This page lists the density, degree of spin polarisation near the Fermi level, density of states near the Fermi level and net spin moment per atom of 10 crystals that contain boron. I calculated all values with LDA in VASP.

```
crystal            density (g/cm³)  degree of spin polarisation (%)  DOS within 0.2 eV of the Fermi level (states/eV per atom)  net moment per atom (μB)
MnPd3B2C2 (P-6m2)              8.8                                9                                                       0.36                     0.185
Co2B (I4/mcm)                  8.8                               46                                                       1.11                     0.474
FePdB2 (Amm2)                  8.7                               15                                                       0.56                     0.220
MnFe2CoB2 (Fmm2)               8.3                               34                                                       0.98                     0.649
Fe3NiB2 (Fmm2)                 8.3                               29                                                       1.03                     0.691
Fe2B (I4/mcm)                  8.2                               18                                                       1.06                     0.725
Fe2CoNiB4 (Pm)                 7.6                               52                                                       0.56                     0.111
Fe2MoB4 (Immm)                 7.5                               48                                                       0.56                     0.170
MnFe2NiB4 (Pm)                 7.3                               37                                                       0.58                     0.353
MnNi3B2C2 (P-6m2)              7.3                                4                                                       0.61                     0.045
```

Sorting by density of states near the Fermi level puts the crystals roughly, but not exactly, in order of rising net spin moment per atom. One exception is MnNi3B2C2: its density of states near the Fermi level is higher than that of MnPd3B2C2 (0.61 states/eV per atom against 0.36 states/eV per atom), yet its net spin moment per atom is smaller (0.045 μB against 0.185 μB). Of all entries, Fe2B has the largest net spin moment per atom, at 0.725 μB, and MnNi3B2C2 has the smallest, at 0.045 μB.

With LDA, volumes usually come out slightly too small, which makes the densities slightly too high.